The 7 point defects in crystals that contain arsenic in the table were treated with LDA in VASP 6.6.1, and their distance to the site's neighbours, maximum gap near the Fermi level and change in volume per atom are given as calculated.

```json
[
  {"crystal": "Al3As2P", "crystal structure": "I-4m2", "defect": "S-doped, cell of 30 atoms", "mean distance to neighbours (Å)": 2.43, "max. gap near the Fermi level (eV)": 1.337, "change in volume (%)": -0.58},
  {"crystal": "Al5AsP4", "crystal structure": "R3m", "defect": "Se-doped, cell of 40 atoms", "mean distance to neighbours (Å)": 2.50, "max. gap near the Fermi level (eV)": 1.279, "change in volume (%)": -0.33},
  {"crystal": "Al2SbAs", "crystal structure": "R3m", "defect": "Cd-doped, cell of 28 atoms", "mean distance to neighbours (Å)": 2.65, "max. gap near the Fermi level (eV)": 0.604, "change in volume (%)": 0.65},
  {"crystal": "AlGa4As3P2", "crystal structure": "R3m", "defect": "Se-doped, cell of 30 atoms", "mean distance to neighbours (Å)": 2.52, "max. gap near the Fermi level (eV)": 0.762, "change in volume (%)": 1.09},
  {"crystal": "Al2AsP", "crystal structure": "P3m1", "defect": "In-doped, cell of 36 atoms", "mean distance to neighbours (Å)": 2.56, "max. gap near the Fermi level (eV)": 0.995, "change in volume (%)": 1.11},
  {"crystal": "GaAlAs2", "crystal structure": "R3m", "defect": "Te-doped, cell of 28 atoms", "mean distance to neighbours (Å)": 2.68, "max. gap near the Fermi level (eV)": 0.744, "change in volume (%)": 2.37},
  {"crystal": "LiAsO3", "crystal structure": "R-3", "defect": "25% Zn", "mean distance to neighbours (Å)": 2.01, "max. gap near the Fermi level (eV)": 2.630, "change in volume (%)": 4.67}
]
```

No crystal in the table exceeds LiAsO3 with 25% Zn in maximum gap near the Fermi level, at 2.630 eV, and none falls below Cd-doped Al2SbAs, at 0.604 eV. Ordered by maximum gap near the Fermi level, the crystals fall roughly into the reverse order of distance to the site's neighbours. One departure from this trend concerns In-doped Al2AsP and Se-doped AlGa4As3P2. Although the maximum gap near the Fermi level of In-doped Al2AsP is larger (0.995 eV versus 0.762 eV), its distance to the site's neighbours is larger (2.56 Å versus 2.52 Å).